Calculations with GPAW 26.7.0 at the PBEsol level have now been completed for 18 crystals that contain nickel, and the table gives their formation energies. The mean atomic mass is not a calculated result but follows from the formula.

\begin{tabular}{lrrr}
\hline
crystal & structure & mean atomic mass (u) & formation energy (eV/atom) \\
\hline
ScNi2Se3F & P-6m2 & 59.8 & -1.15 \\
Al4CoNi2Ir & Pmmm & 59.6 & -0.70 \\
CoNiPt6Si8 & Cm & 94.5 & -0.69 \\
Ni4PdPt3Si8 & Pm & 71.9 & -0.62 \\
ZrNi2IrSi4 & Pm & 64.1 & -0.60 \\
Ti2NiPd3Ge3 & Amm2 & 76.8 & -0.54 \\
Ni2PdPtSi2Ge2 & Pm & 77.5 & -0.51 \\
Al2CoNi & Cm & 42.9 & -0.51 \\
Co2NiRuSi8 & P2/m & 41.9 & -0.48 \\
FeNi3B4 & Pm & 34.4 & -0.35 \\
Ni3Ru5Si2Ge2 & Pm & 73.6 & -0.31 \\
Nb3Al7Ni2 & Fmmm & 48.7 & -0.22 \\
Al5CoNi & Cm & 36.1 & -0.21 \\
ZnNiSn2 & P-3m1 & 90.4 & -0.19 \\
Ni6Bi5Sb & R32 & 126.6 & -0.10 \\
Mn3Co2Ni7 & Pmmm & 57.8 & -0.03 \\
Ni2CuIr & Pmmm & 93.3 & 0.05 \\
Ni2Cu & I4/mmm & 60.3 & 0.59 \\
\hline
\end{tabular}

At 0.59 eV/atom, the formation energy of Ni2Cu is the highest in the set, while ScNi2Se3F comes lowest with -1.15 eV/atom. In this table, formation energy and mean atomic mass show no clear relation to each other.